# Calculated band gap and effective hole mass of crystals that contain sodium

To get a feel for how such data can be read, we start from a table of 11 crystals that contain sodium. Their band gap and effective hole mass were calculated with PW91 in FLEUR. For these calculations we started from crystal structures that had been relaxed with PBEsol. We should keep in mind that the mean atomic mass is fixed by the formula and is therefore not a calculated result.

| crystal | structure | band gap (eV) | mean atomic mass (u) | hole mass (mₑ) |
|---|---|---|---|---|
| NaInSe2 | R-3m | 1.070 | 73.9 | 0.597 |
| NaLiZn3Te4 | P-43m | 1.323 | 81.8 | 0.256 |
| Na2Zn3Te4 | P-43m | 0.978 | 83.6 | 0.257 |
| NaMgHBr2 | Pmmm | 3.704 | 41.6 | 1.207 |
| NaScSe2 | R-3m | 1.221 | 56.5 | 0.369 |
| Na2NbBiO6 | R-3 | 1.141 | 44.4 | 3.937 |
| NaIn2AgS4 | C2/m | 0.935 | 61.1 | 0.880 |
| NaYSe2 | R-3m | 1.807 | 67.5 | 0.431 |
| NaLi2F3 | Immm | 7.654 | 15.6 | 2.309 |
| Na3In2F5 | I4/mmm | 1.760 | 39.4 | 1.653 |
| BaNa4S2Br2 | P4/mmm | 2.236 | 50.4 | 1.489 |

There is a clear inverse trend between the effective hole mass and the mean atomic mass. On the whole, the crystals with a larger effective hole mass show a lower mean atomic mass. We should not expect the rule to hold for every pair. For NaInSe2 and NaScSe2, the effective hole mass values are 0.597 mₑ and 0.369 mₑ, so NaInSe2 has the larger one, but the mean atomic mass values are 73.9 u and 56.5 u, and the mean atomic mass of NaInSe2 is higher.

A second exception comes from Na2NbBiO6 and Na3In2F5. Of the two, Na2NbBiO6 has the larger effective hole mass, 3.937 mₑ against 1.653 mₑ, yet its mean atomic mass of 44.4 u is higher than the 39.4 u of Na3In2F5. The mean effective hole mass is 0.466 mₑ for the 3 crystals that contain selenium and 1.498 mₑ for the crystals that remain.